The following table presents the effective electron masses of 8 crystals that contain silicon, as calculated with PBE+D3(BJ) using Quantum ESPRESSO 7.5. The atomic positions and cell shapes were taken from earlier relaxations carried out with PBE. The mean atomic mass requires no calculation of the crystal, since it is fixed by the chemical formula.

```
crystal    structure  electron mass (mₑ)  mean atomic mass (u)
Si2CO6            C2                0.53                  18.2
SiO2          rutile                0.42                  20.0
SiO2              C2                0.58                  20.0
SiC           P6_3mc                0.36                  20.0
MgZnSi2N4       P2_1                0.35                  25.2
ZnSiN2        Pna2_1                0.32                  30.4
SiGe5N8           Pm                0.27                  35.9
SiGe4SnN8         Pm                0.25                  39.2
```

Of all the entries, SiO2 (C2) shows the largest effective electron mass (0.58 mₑ), while SiGe4SnN8 shows the smallest effective electron mass (0.25 mₑ). A higher mean atomic mass is, for the most part, accompanied by a smaller effective electron mass. SiO2 (C2) and Si2CO6 do not follow the tendency. The mean atomic mass is 20.0 u for SiO2 (C2) and 18.2 u for Si2CO6, so higher for SiO2 (C2), while the effective electron mass of SiO2 (C2) (0.58 mₑ) is larger than that of Si2CO6 (0.53 mₑ). A comparison of averages gives a mean effective electron mass of 0.51 mₑ for the 3 crystals that contain oxygen, against 0.31 mₑ for all other entries.